Using GPAW and PW91, we calculated the minimum direct gaps for 11 crystals of three elements, and the table shows the results. The crystal structures were relaxed beforehand with rev-vdW-DF2, a different method from the one used for these values. Mean atomic masses need no calculations of this kind, since the formula fixes them.

<table>
<tr><th>crystal</th><th>minimum direct gap (eV)</th><th>mean atomic mass (u)</th></tr>
<tr><td>Bi2TeO2 (R3m)</td><td>0.470</td><td>115.5</td></tr>
<tr><td>Bi2SeO2 (R3m)</td><td>1.268</td><td>105.8</td></tr>
<tr><td>GePb7O8 (Cm)</td><td>1.172</td><td>103.2</td></tr>
<tr><td>WSeS (P-3m1)</td><td>1.726</td><td>98.3</td></tr>
<tr><td>In2ICl (Amm2)</td><td>1.277</td><td>98.0</td></tr>
<tr><td>Bi2SO2 (R3m)</td><td>1.540</td><td>96.4</td></tr>
<tr><td>GeSn7O8 (Cm)</td><td>1.556</td><td>64.5</td></tr>
<tr><td>GeSnO2 (P4/nmm)</td><td>0.826</td><td>55.8</td></tr>
<tr><td>Na2ICl (Amm2)</td><td>3.350</td><td>52.1</td></tr>
<tr><td>AlPN2 (C2/m)</td><td>1.616</td><td>21.5</td></tr>
<tr><td>AlB2N3 (Cm)</td><td>3.284</td><td>15.1</td></tr>
</table>

Look down the table and a trend appears: crystals whose minimum direct gap is larger usually have a mean atomic mass that is lower. WSeS and GeSnO2 go against this trend. WSeS has the larger minimum direct gap (1.726 eV against 0.826 eV), yet its mean atomic mass is higher, at 98.3 u against 55.8 u. Na2ICl has the largest minimum direct gap in the table, at 3.350 eV, and Bi2TeO2 the smallest, at 0.470 eV.